13 point defects in crystals that contain silicon, each with its outward shift of the neighbours, defect formation energy and maximum shift of a host atom. The numbers come from my PBE calculations in SIESTA.

```
crystal    crystal structure                                                                 defect  mean outward shift of neighbours (Å)  defect formation energy (eV)  max. shift of a host atom (Å)
Si3N4                  I-43d                                           Si vacancy, cell of 27 atoms                                  0.11                          7.27                          0.147
Si6SnC                   R3m                   Si vacancy (next to 3 Si and 1 Sn), cell of 31 atoms                                 −0.30                          1.15                          0.893
Si3Ge5                 P-43m                                           Si vacancy, cell of 31 atoms                                 −0.26                          2.62                          0.374
SiGe2Pb3                P3m1                            Pb vacancy (next to 4 Ge), cell of 23 atoms                                 −0.92                          0.65                          3.175
SnSiO4                  Cmmm                                           Sn vacancy, cell of 23 atoms                                  0.10                          7.92                          0.352
Li15Si4                I-43d                                           Si vacancy, cell of 37 atoms                                  0.10                          0.00                          0.186
Si3C                   P-4m2                                            C vacancy, cell of 31 atoms                                 −0.13                          1.12                          0.278
Si3Ge5Sn2              I-4m2                             Ge vacancy (site 1 of 3), cell of 29 atoms                                 −0.22                          3.25                          0.271
Li2Si                   R-3m                     Si-on-Li antisite (11-fold site), cell of 24 atoms                                 −0.01                          0.83                          0.401
SiSn3O8                 Cmmm                             O vacancy (next to 3 Sn), cell of 23 atoms                                 −0.11                          3.57                          0.229
TiPtSi                 I-4m2  Pt vacancy, −0.8% biaxial strain in the (001) plane, cell of 23 atoms                                 −0.14                          3.30                          0.285
Si2Sn3                  R-3m                            Si vacancy (next to 4 Sn), cell of 29 atoms                                 −0.49                          0.75                          1.930
Sc2Si2O7                C2/m                              O vacancy (site 3 of 3), cell of 32 atoms                                 −0.23                          5.81                          0.233
```

The outward shift of the neighbours and the maximum shift of a host atom tend to move in opposite directions here. Compare the Si-on-Li antisite in Li2Si and the O vacancy in Sc2Si2O7. The outward shift of the neighbours of the Si-on-Li antisite in Li2Si is larger (−0.01 Å against −0.23 Å), but its maximum shift of a host atom, 0.401 Å, is larger than that of the O vacancy in Sc2Si2O7, 0.233 Å. 3 crystals contain germanium. Their outward shift of the neighbours averages −0.47 Å, against −0.11 Å for the remaining ones. The energies assume neutral defects. Atoms added or removed come from or go to the pure elements.